Reading a table of crystals that contain germanium: mean nearest-neighbour distance and density

The mean nearest-neighbour distance and density of 13 crystals that contain germanium appear in the table that follows. They come from calculations with PET-OMAD-S+D3(BJ), carried out in UPET. The mean atomic mass is not a result of the calculations. It follows directly from the chemical formula.

| crystal | structure | mean nearest-neighbour distance (Å) | density (g/cm³) | mean atomic mass (u) |
|---|---|---|---|---|
| Si3GeO8 | P312 | 1.624 | 2.49 | 23.7 |
| GeO2 | Ima2 | 1.745 | 3.12 | 34.9 |
| Si3Ge3N8 | Pm | 1.763 | 4.37 | 29.6 |
| Ge2SiN4 | Cc | 1.775 | 5.15 | 32.8 |
| GeSiC2 | P-6m2 | 1.817 | 3.67 | 31.2 |
| ZrSi2GeO8 | Pm | 1.829 | 5.18 | 29.0 |
| Ge3N4 | I-43d | 1.840 | 5.85 | 39.1 |
| Si5GeC6 | P31m | 1.881 | 3.79 | 23.8 |
| Ge3SnO8 | C2/m | 1.899 | 6.47 | 38.7 |
| Hf3GeO8 | Immm | 1.965 | 8.87 | 61.3 |
| GeSn5N8 | Pm | 1.970 | 6.10 | 55.6 |
| SiGe3Se4S4 | P1 | 2.233 | 4.22 | 57.5 |
| Sc2GeTe3Se | Imm2 | 2.726 | 5.84 | 89.2 |

Crystals with a higher mean atomic mass tend, on the whole, to have a larger mean nearest-neighbour distance as well. Compare GeO2 with Si5GeC6: GeO2 has the higher mean atomic mass, 34.9 u as against 23.8 u, and yet its mean nearest-neighbour distance (1.745 Å) is smaller than that of Si5GeC6 (1.881 Å).

Calculations of this kind do not show whether all of these crystals can be made, and some of them exist only on paper.